For 21 crystals that contain rubidium we calculated the Poisson's ratio, shear modulus, longitudinal speed of sound and effective hole mass with PBEsol, using the unnamed plane-wave code. The results are collected in the table below.

```
crystal,structure,Poisson's ratio,shear modulus (GPa),longitudinal speed of sound (km/s),hole mass (mₑ)
Rb2Au2IBr5,P1,0.35,5,1.987,0.22
CsRbO2,Imm2,0.41,5,2.744,1.78
RbKAs2F12,P-1,0.27,6,2.426,5.35
Rb3Mo2Cl9,P6_3/mmc,0.28,6,2.515,3.24
Rb3Cr2Cl9,P6_3/mmc,0.28,7,2.643,3.99
Rb4CdAsP,R3m,0.30,7,2.711,1.82
Cs3RbPb4Br12,Pm,0.30,7,2.186,1.41
Rb3W2Cl9,P6_3/mmc,0.27,7,2.396,1.60
Cs3RbH4,Pm-3m,0.21,8,2.473,0.60
CsRbPb2Cl6,Pmn2_1,0.30,8,2.494,1.70
CsRb3H4,Pm-3m,0.21,8,2.781,0.72
CsRb5O6,Imm2,0.34,10,3.165,2.32
Rb4Br3Cl,Im-3m,0.26,10,2.823,1.06
Rb2PbO2,P2_12_12_1,0.24,12,2.546,2.89
RbSr2AsBr2,P-6m2,0.27,14,3.288,0.62
RbInS2,I4/mcm,0.26,14,3.266,0.72
RbBiTe2,P6_3/mmc,0.27,15,2.779,1.17
Rb2IBrO6,R3m,0.22,15,3.061,1.32
RbGaSbH,P3m1,0.24,17,3.341,0.10
RbBiO2,R-3m,0.28,38,4.111,1.73
RbLiTaNbO6,R3m,0.36,45,5.776,1.55
```

Of the crystals considered, RbLiTaNbO6 has the highest longitudinal speed of sound, at 5.776 km/s, whereas Rb2Au2IBr5, at 1.987 km/s, has the lowest. Broadly speaking, the longitudinal speed of sound follows the shear modulus: where one is higher, the other is usually higher. This tendency is not without exceptions. Cs3RbH4 has a higher shear modulus than CsRbO2 (8 GPa against 5 GPa), yet its longitudinal speed of sound is lower (2.473 km/s against 2.744 km/s).